Calculated distance to the site's neighbours, maximum atomic spin moment and change in volume per atom of point defects in crystals that contain zinc

The table lists 9 point defects in crystals that contain zinc. For each, it gives the distance to the site's neighbours, maximum atomic spin moment and change in volume per atom. The values were calculated with r2SCAN in the unnamed code.

```
crystal	crystal structure	defect	mean distance to neighbours (Å)	max. spin moment of an atom (μB)	change in volume (%)
Cu2ZnSnS4	I-4	Cr-doped, cell of 32 atoms	2.38	3.510	0.394
ZnTe	wurtzite	25% Fe	2.65	3.502	0.328
ZnS	zinc blende	Pd-doped, cell of 32 atoms	2.40	0.874	0.466
MgZnO2	P3m1	Cu-doped, cell of 32 atoms	1.99	0.619	-0.107
ZnSiN2	I-42d	Cu-doped, cell of 40 atoms	2.03	0.546	-0.161
ZnCdTe2	Cm	Sb-doped, cell of 32 atoms	3.08	0.326	2.494
ZnAg2SiTe4	I-4	I-doped, cell of 40 atoms	2.92	0.294	1.186
Ba3ZnN2O	P4/mmm	Si-doped, cell of 28 atoms	2.17	0.174	4.961
NaZnAs	P4/nmm	Pb-doped, cell of 24 atoms	2.84	0.009	6.925
```

The largest change in volume per atom belonged to Pb-doped NaZnAs. It came to 6.925 %. The smallest belonged to Cu-doped ZnSiN2, at -0.161 %. A larger change in volume per atom generally went with a smaller maximum atomic spin moment. This was a tendency, not a strict rule. Compare Cr-doped Cu2ZnSnS4 with Cu-doped ZnSiN2. The change in volume per atom of Cr-doped Cu2ZnSnS4 was 0.394 %, that of Cu-doped ZnSiN2 was -0.161 %. The maximum atomic spin moment came to 3.510 μB and 0.546 μB. So the maximum atomic spin moment of Cr-doped Cu2ZnSnS4 was larger, against the tendency.